This data set contains 12 crystals of space group I4/mcm. For each, VASP 6.6.1 with LDA provides the calculated density, formation energy, mean nearest-neighbour distance and density of states near the Fermi level.

```
crystal	density (g/cm³)	formation energy (eV/atom)	mean nearest-neighbour distance (Å)	DOS within 0.2 eV of the Fermi level (states/eV per atom)
TaSb2	11.058	-0.1213	2.8737	0.604
In2Ni	9.105	-0.1797	2.6687	0.426
Fe2B	8.235	-0.4292	2.0815	1.057
In2Cu	8.790	-0.0182	2.7092	0.350
Hf2Si	12.007	-0.7927	2.6865	0.406
MgSb2	6.138	-0.0584	2.9029	0.443
SrRuO3	6.795	-2.2117	2.0615	0.806
Al2Cu	4.606	-0.1903	2.4867	0.334
VSb2	8.501	-0.1267	2.7806	0.837
Ta2Si	13.839	-0.5729	2.5756	0.550
In2Ag	8.895	-0.0569	2.8657	0.378
Al2Pt	8.730	-0.7206	2.6088	0.404
```

At 2.9029 Å, the mean nearest-neighbour distance of MgSb2 is the largest in the table. SrRuO3 sits at the other end with 2.0615 Å. The data show a tendency for the formation energy to follow the mean nearest-neighbour distance, so crystals with a larger mean nearest-neighbour distance mostly show a higher formation energy. Compare Hf2Si with Al2Cu: Hf2Si has a larger mean nearest-neighbour distance (2.6865 Å against 2.4867 Å), and still its formation energy is lower (-0.7927 eV/atom against -0.1903 eV/atom). The tendency likewise fails for TaSb2 and In2Cu. With 2.8737 Å, the mean nearest-neighbour distance of TaSb2 is larger than the 2.7092 Å of In2Cu, while the formation energy of TaSb2 is lower, at -0.1213 eV/atom against -0.0182 eV/atom. Fe2B and SrRuO3 match closely in mean nearest-neighbour distance (2.0815 Å against 2.0615 Å) and still differ clearly in formation energy (-0.4292 eV/atom against -2.2117 eV/atom).